**Table of transverse speed of sound, shear modulus, Poisson's ratio and density, crystals that contain copper**

For 19 crystals that contain copper, the transverse speed of sound, shear modulus, Poisson's ratio and density were calculated with PBEsol in the unnamed plane-wave code. The values are given below.

```
crystal       structure  transverse speed of sound (km/s)  shear modulus (GPa)  Poisson's ratio  density (g/cm³)
CaCuO2           P4/mmm                               3.8                 71.4            0.275             4.91
GaCuO2             R-3m                               3.2                 62.5            0.334             6.30
Al4CuRh            I422                               2.7                 37.3            0.366             5.11
AlCu3        Cu3Au type                               2.7                 54.3            0.341             7.54
CoCu2            I4/mmm                               2.7                 66.4            0.342             9.34
CuIrW2             Pmm2                               2.6                120.9            0.327            18.24
Ti2CuW           P4/mmm                               2.5                 59.6            0.339             9.61
CdCu2SiSeS3          Cm                               2.5                 29.4            0.339             4.74
AlCuAgIr           P3m1                               2.5                 70.4            0.319            11.45
GaCdCuS3             Cm                               2.4                 27.5            0.337             4.68
NiCuPdSn           Pmmm                               2.4                 59.9            0.341            10.33
CdCu3SiSnO8         R3m                               2.3                 31.5            0.397             6.12
InCuPd2          I4/mmm                               2.2                 53.3            0.353            10.87
CuAg2Rh          P4/mmm                               2.2                 51.2            0.356            10.92
In2Cu2Se3S           C2                               2.1                 23.7            0.340             5.60
In2CuAsSe2        I-4m2                               2.0                 23.4            0.328             5.72
Cu3AsSe3S           R3m                               2.0                 21.4            0.370             5.50
InCuAu2            P3m1                               1.2                 20.4            0.421            13.97
NaCu7O4            C2/m                               0.9                  4.5            0.477             5.52
```

The shear modulus ranges from 4.5 GPa for NaCu7O4 to 120.9 GPa for CuIrW2. A higher transverse speed of sound tends to go with a higher shear modulus, though not in every case.

Al4CuRh and NiCuPdSn run against this. Al4CuRh has the higher transverse speed of sound (2.7 km/s against 2.4 km/s), but its shear modulus, 37.3 GPa, is lower than the 59.9 GPa of NiCuPdSn. The 4 crystals that contain selenium have a mean shear modulus of 24.5 GPa, the others one of 52.7 GPa.